This table covers 10 crystals of two elements. Listed are Fermi velocities, calculated at the revPBE level with Elk. The calculations used structures previously relaxed with r2SCAN. Mean atomic mass is taken from the formula and is not an output of the calculations.

```
crystal    structure  mean atomic mass (u)  mean Fermi velocity (×10⁵ m/s)
ZrCu       CsCl type                  77.4                             2.9
PtSi       NiAs type                 111.6                             9.0
AlRu       CsCl type                  64.0                             5.5
LaHg       CsCl type                 169.8                             3.2
LaAg       CsCl type                 123.4                             4.5
LaMg       CsCl type                  81.6                             3.4
PtSi        wurtzite                 111.6                             9.3
PtSi       CsCl type                 111.6                             9.8
LaZn       CsCl type                 102.1                             4.0
PtSi     zinc blende                 111.6                             9.5
```

The highest Fermi velocity in the table belongs to PtSi (CsCl type) at 9.8 ×10⁵ m/s, the lowest to ZrCu at 2.9 ×10⁵ m/s. The data show no consistent pattern between Fermi velocity and mean atomic mass. The 4 crystals that contain platinum have a mean Fermi velocity of 9.4 ×10⁵ m/s. The others average 3.9 ×10⁵ m/s.